The table below gives the effective electron mass and density of 11 crystals that contain silicon, calculated with r2SCAN in VASP 6.6.1. Unlike the other columns, the mean atomic mass needs no calculation, since the formula alone fixes it.

| crystal | structure | electron mass (mₑ) | density (g/cm³) | mean atomic mass (u) |
|---|---|---|---|---|
| Hf3Si3N8 | P31c | 1.71 | 6.5 | 52.3 |
| TiSiSn2O8 | P3m1 | 0.77 | 2.5 | 36.8 |
| Zr2HfSiO8 | Pm | 0.77 | 6.2 | 43.1 |
| Hf2Si3C5 | P3m1 | 0.74 | 6.6 | 50.1 |
| HfNiSi | half-Heusler | 0.64 | 9.3 | 88.4 |
| ZrSi4Ge2SnO16 | Cm | 0.49 | 5.4 | 30.1 |
| Hf2SiSnO8 | Immm | 0.41 | 7.9 | 52.6 |
| Si7GeC8 | P3m1 | 0.34 | 3.6 | 22.8 |
| HfSiGeSnO8 | I-4m2 | 0.29 | 6.5 | 43.8 |
| Si8Ge3Sn | C2 | 0.28 | 3.6 | 46.8 |
| Si2Ge3Sn | Cc | 0.27 | 4.6 | 65.5 |

The effective electron mass runs from 0.27 mₑ for Si2Ge3Sn up to 1.71 mₑ for Hf3Si3N8. Sorting the table by effective electron mass does not put the density in any recognisable order. Among the crystals that contain germanium, of which there are 5, the effective electron mass averages 0.33 mₑ. The rest of the table averages 0.84 mₑ.